This entry gives the calculated density of states near the Fermi level, mean nearest-neighbour distance and work function for 7 films that contain lutetium, obtained with LDA in VASP.

\begin{tabular}{lrrrrr}
\hline
crystal & crystal structure & film & DOS within 0.2 eV of the Fermi level (states/eV per atom) & mean nearest-neighbour distance (Å) & work function (eV) \\
\hline
LuNi2B2C(100) & I4/mmm & 5.1 Å & 0.49 & 1.80 & 4.55 \\
LuCoTeSe(11-20) & P3m1 & 5.6 Å & 0.90 & 2.44 & 4.05 \\
LuPtBi(110) & half-Heusler & 11.5 Å & 0.20 & 2.77 & 4.08 \\
LiLuMg6(111) & – & 10 Å, Li at the surface & 0.69 & 3.05 & 3.69 \\
LuMg6Sc(111) & – & 10 Å, Sc at the surface & 0.93 & 3.06 & 3.77 \\
LuMg3(111) & Cu3Au type & 10.4 Å & 0.81 & 3.10 & 3.74 \\
LuYMg6(111) & – & 10 Å, Y at the surface & 0.76 & 3.10 & 3.65 \\
\hline
\end{tabular}

No crystal here exceeds LuNi2B2C(100) in work function (4.55 eV), and none falls below LuYMg6(111) (3.65 eV). Crystals with a larger mean nearest-neighbour distance tend to have a smaller work function, though not in every case. One exception involves LuPtBi(110) and LuCoTeSe(11-20). The mean nearest-neighbour distance of LuPtBi(110) (2.77 Å) exceeds that of LuCoTeSe(11-20) (2.44 Å), while its work function (4.08 eV) is larger than that of LuCoTeSe(11-20) (4.05 eV).